**Table of mean nearest-neighbour distance, density of states near the Fermi level and surface energy for films that contain molybdenum**

For 14 films that contain molybdenum we calculated the mean nearest-neighbour distance, density of states near the Fermi level and surface energy with r2SCAN, using the unnamed plane-wave code, and the results are collected in the following table.

```
crystal	crystal structure	film	mean nearest-neighbour distance (Å)	DOS within 0.2 eV of the Fermi level (states/eV per atom)	surface energy (J/m²)
TiCoMo(010)	Ima2	5.8 Å	2.4103	1.4	2.847
Nb2Mo3(001)	C2/m	13.7 Å	2.6649	0.7	3.011
MoP(11-20)	WC type	6.4 Å	2.4017	0.7	2.512
Ta4WMo5(110)	P4/mmm	4.5 Å	2.6299	1.2	3.027
TiMo2Si6(001)	C222	13.0 Å	2.4994	0.4	2.172
MoSiGe(110)	I4mm	9.2 Å	2.5517	0.5	2.047
WMo(100)	C2/m	4.4 Å	2.5771	1.0	3.139
TiMo3C2N2(11-20)	P-3m1	7.1 Å	2.0687	0.5	3.113
MoAs2(010)	C2/m	6.6 Å	2.5457	0.6	1.485
MoSiC2(11-20)	P6_3mc	7.7 Å	1.8841	0.4	1.959
TiMo6(100)	C2/m	8.9 Å	2.5625	0.7	3.172
WMo8(100)	I4/mmm	9.4 Å	2.6347	0.9	3.457
Ti3MoSi2C6(100)	C2	14.5 Å	1.9103	0.3	1.530
MoB2(11-20)	P6/mmm	10.6 Å	1.9421	0.5	2.228
```

Crystals with a higher density of states near the Fermi level mostly have a higher surface energy as well. Not every pair fits. TiCoMo(010) has a density of states near the Fermi level of 1.4 states/eV per atom and TiMo6(100) one of 0.7 states/eV per atom, so the density of states near the Fermi level of TiCoMo(010) is higher, but the surface energy of TiCoMo(010) is lower: 2.847 J/m², compared with 3.172 J/m² for TiMo6(100). If we split the table, the 4 crystals that contain silicon come to a mean surface energy of 1.927 J/m², compared with 2.799 J/m² for the others.